The table below lists the outward shift of the neighbours, defect formation energy, density of states near the Fermi level and maximum shift of a host atom of 6 point defects in crystals that contain molybdenum, all calculated with r2SCAN in the unnamed plane-wave code.

```
crystal   crystal structure                                                     defect  mean outward shift of neighbours (Å)  defect formation energy (eV)  DOS within 0.4 eV of the Fermi level (states/eV per atom)  max. shift of a host atom (Å)
MoSiC2                 P3m1                 Si vacancy (site 2 of 2), cell of 31 atoms                                   0.3                         6.382                                                      0.421                          0.306
W2MoN3                  R32                                W vacancy, cell of 23 atoms                                   0.1                        -2.392                                                      0.422                          0.079
MoB2               P6_3/mmc                  B vacancy (site 2 of 3), cell of 47 atoms                                   0.0                         0.357                                                      0.286                          0.045
Ti2MoSi2             P4/mbm                        Ti-on-Mo antisite, cell of 40 atoms                                   0.0                        -0.373                                                      0.449                          0.022
Al3Ru4Mo             I4/mmm                        Ru-on-Mo antisite, cell of 32 atoms                                   0.0                         1.636                                                      0.537                          0.012
WMo                    C2/m  W-on-Mo antisite (next to 4 Mo and 4 W), cell of 24 atoms                                   0.0                        -0.002                                                      0.510                          0.002
```

Looking down the column, the Ru-on-Mo antisite in Al3Ru4Mo has the highest density of states near the Fermi level in the table (0.537 states/eV per atom), while the B vacancy in MoB2 has the lowest (0.286 states/eV per atom). One trend stands out: when the maximum shift of a host atom is larger, the density of states near the Fermi level is in most cases lower. Exceptions do occur, such as the Si vacancy in MoSiC2 compared with the B vacancy in MoB2. With 0.306 Å against 0.045 Å, the Si vacancy in MoSiC2 has the larger maximum shift of a host atom, but its density of states near the Fermi level (0.421 states/eV per atom) is higher than that of the B vacancy in MoB2 (0.286 states/eV per atom).